## Phonon-limited hole mobility at 300 K, shear modulus and phonon-limited electron mobility at 300 K of crystals that contain aluminium from calculation

The phonon-limited hole mobility at 300 K, shear modulus and phonon-limited electron mobility at 300 K in this table belong to 9 crystals that contain aluminium and result from calculations with r2SCAN in VASP. The mobility also draws on other calculations: HSE06 bands from VASP, and GGA electron–phonon couplings from Quantum ESPRESSO.

| crystal | structure | hole mobility at 300 K (cm²/(V s)) | shear modulus (GPa) | electron mobility at 300 K (cm²/(V s)) |
|---|---|---|---|---|
| AlAs | P4_2/mnm | 169 | 23 | 643 |
| AlCdSbSe | R3m | 270 | 24 | 1122 |
| AlInAs2 | I-42d | 183 | 37 | 3646 |
| Al2AsP | R3m | 237 | 48 | 482 |
| Al2PN | Pmc2_1 | 115 | 74 | 796 |
| InAlN2 | Pmc2_1 | 44 | 86 | 745 |
| AlN | P4_2/mnm | 70 | 108 | 1080 |
| GaAl3N4 | P-43m | 31 | 124 | 474 |
| AlN | rock salt | 70 | 243 | 808 |

Of all entries, AlN (rock salt) shows the highest shear modulus (243 GPa) and AlAs the lowest (23 GPa). You can see a tendency for the phonon-limited hole mobility at 300 K to be lower where the shear modulus is higher. Al2AsP and AlAs go against the tendency. The shear modulus of Al2AsP is higher (48 GPa, compared with 23 GPa), and still its phonon-limited hole mobility at 300 K is higher: 237 cm²/(V s) compared with 169 cm²/(V s). The mean shear modulus is 127 GPa for the 5 crystals that contain nitrogen and 33 GPa for the rest.